## Computed density, mean nearest-neighbour distance, Fermi velocity and density of states near the Fermi level for a set of crystals of three elements

The following table gives the density, mean nearest-neighbour distance, Fermi velocity and density of states near the Fermi level of 10 crystals of three elements, as calculated in VASP with AM05.

| crystal | structure | density (g/cm³) | mean nearest-neighbour distance (Å) | mean Fermi velocity (×10⁵ m/s) | DOS within 0.2 eV of the Fermi level (states/eV per atom) |
|---|---|---|---|---|---|
| Ga2TeS | P4/mmm | 5.84 | 2.768 | 9.374 | 0.3 |
| CoNiP2 | P4/mmm | 6.83 | 2.407 | 3.906 | 0.6 |
| BaCaO2 | R-3m | 3.46 | 2.243 | 1.668 | 0.4 |
| Ti2SiGe | Immm | 5.51 | 2.605 | 3.659 | 0.6 |
| TaAlIr2 | P4/mmm | 17.04 | 2.633 | 7.125 | 0.4 |
| CoNi2Cu | F-43m | 9.35 | 2.400 | 1.803 | 1.1 |
| CoCu2Ag | Pmm2 | 9.72 | 2.529 | 2.908 | 0.9 |
| CdHgS2 | R-3m | 7.73 | 2.716 | 4.085 | 0.3 |
| InPbO2 | P4/mmm | 9.07 | 2.529 | 5.022 | 0.3 |
| LiMgSn | half-Heusler | 3.83 | 2.763 | 8.433 | 0.4 |

At the upper end of the Fermi velocity values is Ga2TeS, with 9.374 ×10⁵ m/s. At the lower end is BaCaO2, with 1.668 ×10⁵ m/s. The Fermi velocity and the mean nearest-neighbour distance mostly move in the same direction. A crystal with a higher Fermi velocity usually also has a larger mean nearest-neighbour distance.

One exception: CoNiP2 has a higher Fermi velocity than CoCu2Ag (3.906 ×10⁵ m/s against 2.908 ×10⁵ m/s), while the mean nearest-neighbour distance of CoNiP2 is smaller (2.407 Å against 2.529 Å). Taking the 3 crystals that contain cobalt as one group, their mean Fermi velocity is 2.872 ×10⁵ m/s. The remaining crystals have a mean of 5.624 ×10⁵ m/s.